# Calculated mean nearest-neighbour distance, density and band gap of crystals that contain oxygen

We used the unnamed code with PBE to calculate the mean nearest-neighbour distance, density and band gap of 11 crystals that contain oxygen. The table shows the values.

```
crystal             mean nearest-neighbour distance (Å)  density (g/cm³)  band gap (eV)
BaSrHf2O6 (P4/mmm)                                2.253            7.718          3.690
RbLuTi2O6 (Amm2)                                  1.996            5.983          2.526
SrTi2PbO6 (P4/mmm)                                2.134            6.547          1.889
MgZnO2 (P4/mmm)                                   2.144            5.100          1.467
TiV2WO10 (Pmn2_1)                                 1.745            3.646          1.310
TaVO5 (C2/m)                                      1.808            5.604          1.099
Ca2In2O5 (Ima2)                                   2.145            4.920          1.020
CdCu2GeO4 (P-3m1)                                 1.901            5.690          0.000
VAl2BiO6 (R3)                                     1.949            6.426          0.000
Ca2TiRuO6 (P4/mmm)                                2.087            4.584          0.000
LiPb2BiO6 (P4/mmm)                                2.294            7.858          0.000
```

BaSrHf2O6 and LiPb2BiO6 are close in density (7.718 g/cm³, 7.858 g/cm³) but not in band gap (3.690 eV, 0.000 eV). The density and the band gap show no clear relation in this table.